Here we look at 11 crystals of space group P4/mmm. Their bulk modulus, Young's modulus and elastic constant C13, given in the table, come from calculations with PET-MAD-S 1.6 carried out in UPET. Only the mean atomic mass does not stem from the calculations, since the formula already determines it.

| crystal | bulk modulus (GPa) | mean atomic mass (u) | Young's modulus (GPa) | C13 (GPa) |
|---|---|---|---|---|
| Al5InN6 | 241.11 | 28 | 407.02 | 165 |
| Al2PN | 161.94 | 25 | 273.63 | 89 |
| Sr2VGaO6 | 171.33 | 39 | 268.64 | 109 |
| AlCdS2F | 102.77 | 45 | 134.54 | 34 |
| GaInS2 | 62.03 | 62 | 75.13 | 37 |
| NaSc2AgTe3Se | 62.14 | 85 | 73.96 | 34 |
| GaInSe2 | 54.08 | 86 | 61.17 | 36 |
| GaInTe2 | 42.68 | 110 | 55.48 | 23 |
| CaLiMg2 | 24.04 | 24 | 38.22 | 21 |
| CsSrBrCl2 | 20.67 | 74 | 27.15 | 5 |
| La2MgTlAg4 | 56.69 | 117 | 18.73 | 53 |

There is a general tendency for the elastic constant C13 to be higher in crystals whose bulk modulus is higher, even if not every pair follows it. One exception is AlCdS2F compared with La2MgTlAg4. Its bulk modulus of 102.77 GPa exceeds the 56.69 GPa of La2MgTlAg4, while its elastic constant C13 of 34 GPa is lower than the 53 GPa of La2MgTlAg4. The 3 crystals that contain aluminium have a mean elastic constant C13 of 96 GPa, while the others average 40 GPa.